Table of lattice parameter c and formation energy for crystals of space group P4/mnc

For 6 crystals of space group P4/mnc, the lattice parameter c and formation energy were computed with MACE-MPA-0 using MACE 0.3.16, and the results are given in the table.

| crystal | c (Å) | formation energy (eV/atom) |
|---|---|---|
| Ag2SnCl6 | 8.138 | -0.826 |
| Na2SnCl6 | 9.070 | -1.442 |
| Rb2SnCl6 | 10.598 | -1.621 |
| K2SnCl6 | 10.607 | -1.595 |
| K2SnBr6 | 11.171 | -1.356 |
| K2SnI6 | 12.269 | -1.011 |

For the crystals listed, the formation energy varies without any clear dependence on the lattice parameter c. Values of the formation energy extend from -0.826 eV/atom in the case of Ag2SnCl6 to -1.621 eV/atom in the case of Rb2SnCl6. For the series K2SnCl6 -1.595 eV/atom, K2SnBr6 -1.356 eV/atom, K2SnI6 -1.011 eV/atom, whose members differ only in one element taken from successive periods of the same group, the formation energy increases at every step.